**Table of mean nearest-neighbour distance and formation energy for crystals of two elements**

Here are 10 crystals of two elements. The columns show mean nearest-neighbour distance and formation energy. These are calculated values. The method is revPBE, and the program is SIESTA 5.4.2. The atomic mass column needs no calculation. The formula fixes it.

| crystal | mean nearest-neighbour distance (Å) | formation energy (eV/atom) | mean atomic mass (u) |
|---|---|---|---|
| ZrOs (CsCl type) | 2.8531 | −0.563 | 140.73 |
| TiMo (Cmmm) | 2.6972 | −0.070 | 71.91 |
| LiZn3 (P6_3/mmc) | 2.6871 | −0.189 | 50.77 |
| NiSb2 (Pnnm) | 2.5855 | −0.064 | 100.74 |
| Si3Sn (Pmma) | 2.4575 | 0.114 | 50.74 |
| Zr3N4 (Fd-3m) | 2.1493 | −1.641 | 47.10 |
| MoN (wurtzite) | 1.9948 | −0.217 | 54.98 |
| WO3 (ReO3 type) | 1.9194 | −2.087 | 57.96 |
| WO3 (P-42_1m) | 1.8045 | −2.123 | 57.96 |
| SiO2 (rutile) | 1.7832 | −2.367 | 20.03 |

The mean nearest-neighbour distance tends to follow the formation energy. Crystals whose formation energy is higher mostly have a mean nearest-neighbour distance that is larger. Si3Sn and ZrOs break this trend. Si3Sn has the higher formation energy of the two, 0.114 eV/atom against −0.563 eV/atom. Yet its mean nearest-neighbour distance is smaller: 2.4575 Å against 2.8531 Å.